Calculations with SevenNet-l3i5 in SevenNet 0.13.0 gave distance to the site's neighbours and change in volume per atom for 8 phosphorus-doped crystals, as tabulated below.

\begin{tabular}{lrrrr}
\hline
crystal & crystal structure & defect & mean distance to neighbours (Å) & change in volume (\%) \\
\hline
BaHfN2 & P4/nmm & P-doped, cell of 32 atoms & 2.46 & 4.18 \\
In2CdO4 & spinel & P-doped, cell of 28 atoms & 2.47 & 3.36 \\
Sr3V2O8 & R-3m & P-doped, cell of 52 atoms & 2.15 & 3.30 \\
HfTa3C4 & Pm-3m & P-doped, cell of 32 atoms & 2.43 & 2.57 \\
LaRh3B & Pm-3m & P-doped, cell of 40 atoms & 2.28 & 1.64 \\
Si10GeC & Cm & P-doped, cell of 36 atoms & 2.39 & -0.35 \\
SiGe3 & P3m1 & P-doped, cell of 32 atoms & 2.43 & -0.46 \\
PbTe & rock salt & P-doped, cell of 32 atoms & 3.04 & -1.71 \\
\hline
\end{tabular}

No clear link between change in volume per atom and distance to the site's neighbours appears in these data. At the top of the change in volume per atom range is P-doped BaHfN2 with 4.18 %. At the bottom is P-doped PbTe with −1.71 %.